For this exercise we take 19 crystals of space group Cm and tabulate their Young's modulus and bulk modulus, values that were calculated with Stillinger-Weber using LAMMPS.

| crystal | Young's modulus (GPa) | bulk modulus (GPa) |
|---|---|---|
| Zn2CdTe2Se | 66.1 | 58.42 |
| HgCdSe2 | 63.7 | 52.59 |
| Zn3HgSe4 | 72.1 | 67.10 |
| Zn3CdHg4Te8 | 46.6 | 47.07 |
| Zn6Te5S | 67.8 | 66.94 |
| Hg4TeSeS2 | 51.3 | 55.84 |
| Cd6Te5Se | 55.0 | 44.26 |
| Zn4Cd2Se3S3 | 90.9 | 73.32 |
| Zn4TeSe2S | 88.7 | 78.95 |
| CdHg4Te4S | 43.3 | 46.67 |
| Cd2Hg2Te3Se | 48.6 | 44.67 |
| Zn5CdSe2S4 | 87.8 | 78.49 |
| Hg5Te4Se | 40.6 | 43.98 |
| Cd4HgS5 | 94.2 | 62.47 |
| Zn3HgTeS3 | 78.4 | 85.53 |
| Cd2Hg3Te4Se | 46.5 | 44.21 |
| ZnCdHg3Te4Se | 46.6 | 46.10 |
| Cd4HgTe5 | 49.0 | 42.56 |
| Cd4HgSe5 | 72.4 | 53.16 |

Of all the crystals in the table, Zn3HgTeS3 has the highest bulk modulus, 85.53 GPa, and Cd4HgTe5 the lowest, 42.56 GPa. The Young's modulus and the bulk modulus tend to rise together: where the Young's modulus is higher, the bulk modulus is usually higher too.

Cd4HgTe5 and CdHg4Te4S go against this tendency. Cd4HgTe5 has the higher Young's modulus (49.0 GPa against 43.3 GPa), yet its bulk modulus is lower: 42.56 GPa against 46.67 GPa. Averaging the bulk modulus over the 8 crystals that contain sulfur gives 68.53 GPa, compared with 49.47 GPa for the rest.

These results say nothing about whether each crystal can be made in practice, and a few of them exist so far only on paper.